Calculated values of the work function and density of states near the Fermi level are reported here for 12 films that contain yttrium. All calculations were carried out in CP2K 2026.2 at the PBE level.

```
crystal          crystal structure                     film  work function (eV)  DOS within 0.2 eV of the Fermi level (states/eV per atom)
YBi(001)                 rock salt                    9.5 Å                3.91                                                        0.2
YAlGe(100)                    Cmcm                    4.1 Å                3.68                                                        0.4
Y3Ga4Pb2(11-20)                  –  13 Å, Pb at the surface                3.95                                                        0.5
YNi2B2C(100)                I4/mmm                    7.0 Å                4.05                                                        0.5
YGa2(11-20)                      –  13 Å, Ga at the surface                4.40                                                        0.6
YNi2Ge2(100)                I4/mmm                    8.1 Å                4.31                                                        0.7
Y2ZnPt(110)                 P4/mmm                    7.5 Å                3.42                                                        0.7
YNi(010)                      Pnma                    8.2 Å                3.34                                                        0.8
LuYC(11-20)                      –   7 Å, Lu at the surface                2.56                                                        0.8
YZr3(10-11)                      –   10 Å, Y at the surface                3.43                                                        1.3
Li3Y2(11-20)                     –    8 Å, Y at the surface                3.10                                                        1.4
LaY(10-10)                    R-3m                    6.4 Å                2.97                                                        1.9
```

Crystals with a larger work function tend to have a lower density of states near the Fermi level. One exception is given by YGa2(11-20), whose work function (4.40 eV) is larger than that of YBi(001) (3.91 eV) while its density of states near the Fermi level (0.6 states/eV per atom) is higher than that of YBi(001) (0.2 states/eV per atom). The density of states near the Fermi level ranges from 0.2 states/eV per atom for YBi(001) to 1.9 states/eV per atom for LaY(10-10).